## Minimum direct gaps across crystals of two elements

Below are 13 crystals of two elements. The minimum direct gaps shown for them are revPBE results from PySCF 2.15.1. Before these calculations, the crystal structures had been relaxed. The method for that was PBE. One column is different. The mean atomic mass comes from the formula, not from the calculations.

```
crystal    structure  mean atomic mass (u)  minimum direct gap (eV)
GaN      zinc blende                  41.9                      1.6
GaN         wurtzite                  41.9                      1.8
ZrO2        fluorite                  41.1                      3.8
GaN        NiAs type                  41.9                      1.3
AlN         wurtzite                  20.5                      4.2
GaP         wurtzite                  50.3                      1.3
AlN        rock salt                  20.5                      5.4
HfO2          rutile                  70.2                      3.9
CdTe        wurtzite                 120.0                      0.7
ScN         P6_3/mmc                  29.5                      1.2
GaAs        wurtzite                  72.3                      0.2
AlN         P6_3/mmc                  20.5                      3.5
Sc2O3          P-3m1                  27.6                      3.9
```

In the table, AlN (rock salt) has the largest minimum direct gap. That value is 5.4 eV. At the other end sits GaAs, with 0.2 eV. The minimum direct gap and the mean atomic mass tend to go opposite ways. A larger minimum direct gap usually comes with a lower mean atomic mass. There can be exceptions.

Compare HfO2 with ScN. The minimum direct gap is 3.9 eV for HfO2 and 1.2 eV for ScN. The mean atomic mass is 70.2 u for HfO2 and 29.5 u for ScN. So here the trend breaks, since the mean atomic mass of HfO2 is higher. Look at the 3 crystals that contain aluminium. On average their minimum direct gap is 4.4 eV. For the rest it is 2.0 eV.